For 11 point defects in crystals that contain indium, the change in volume per atom and density of states near the Fermi level were calculated with PBEsol using SIESTA, and the results are given in the following table.

| crystal | crystal structure | defect | change in volume (%) | DOS within 0.4 eV of the Fermi level (states/eV per atom) |
|---|---|---|---|---|
| YIn3N4 | Pm-3m | 6.25% C | 0.57 | 0.35 |
| AlInSbN | R3m | 14.3% Se | 5.38 | 0.23 |
| In2SbP | R3m | 25% S | 1.89 | 0.15 |
| KGa2In2 | I4/mmm | 10% Al | 0.31 | 0.31 |
| V2InC | P6_3/mmc | 12.5% Cl, +1.5% biaxial strain in the (0001) plane | 1.02 | 0.69 |
| InAu3 | Pmmn | 25% Sn | 0.62 | 0.32 |
| Li2InNi | F-43m | 25% Co | 0.27 | 0.54 |
| Zr2InC | P6_3/mmc | 12.5% Mg, −3% biaxial strain in the (0001) plane | 0.53 | 0.47 |
| AlInSbP | P3m1 | 11.1% Mg | -1.13 | 0.13 |
| In2Ag | I4/mcm | 25% Cd | -2.37 | 0.37 |
| In2Pt | antifluorite | Sn-doped, cell of 24 atoms | 3.12 | 0.38 |

The density of states near the Fermi level ranged from 0.13 states/eV per atom for AlInSbP with 11.1% Mg to 0.69 states/eV per atom for V2InC with 12.5% Cl. Across these crystals, the change in volume per atom varied without any evident pattern with respect to the density of states near the Fermi level. Splitting the table gave a mean density of states near the Fermi level of 0.17 states/eV per atom for the 3 crystals that contain antimony and of 0.43 states/eV per atom for the others.